### Mean nearest-neighbour distance, band gap and density of crystals that contain caesium

The table holds the mean nearest-neighbour distance, band gap and density of 11 crystals that contain caesium. All values are my own calculations with LDA, run in GPAW 26.7.0.

```
crystal	structure	mean nearest-neighbour distance (Å)	band gap (eV)	density (g/cm³)
Cs4Ba5Na3	Amm2	4.076	0.000	2.960
Cs2AgBiCl6	Fm-3m	2.812	1.394	4.584
CsYAl8	C2/m	2.734	0.000	3.416
CsAlS2	Fd-3m	2.664	1.843	2.963
CsInO2	P6_3/mmc	2.401	2.314	7.223
Cs2RbBiF6	Fm-3m	2.486	4.462	5.139
CsSnF3	cubic perovskite	2.502	1.015	5.193
Cs2Cd2I3Br3	R-3m	3.013	0.000	5.263
Cs2Cd2Br3Cl3	R-3m	2.831	0.903	4.800
CsKMgSe2	P-4m2	2.929	1.536	3.687
CsAlF4	P4/mmm	1.982	7.146	4.600
```

Cs4Ba5Na3 has the largest mean nearest-neighbour distance in the table, 4.076 Å, and CsAlF4 the smallest, 1.982 Å. On the whole, the band gap is smaller where the mean nearest-neighbour distance is larger. Compare CsKMgSe2 with CsYAl8: the first has the larger mean nearest-neighbour distance (2.929 Å against 2.734 Å) and still the larger band gap (1.536 eV against 0.000 eV). The mean nearest-neighbour distance hardly differs between Cs2RbBiF6 (2.486 Å) and CsSnF3 (2.502 Å), while the band gap does, 4.462 eV against 1.015 eV.

LDA usually gives band gaps below the measured values.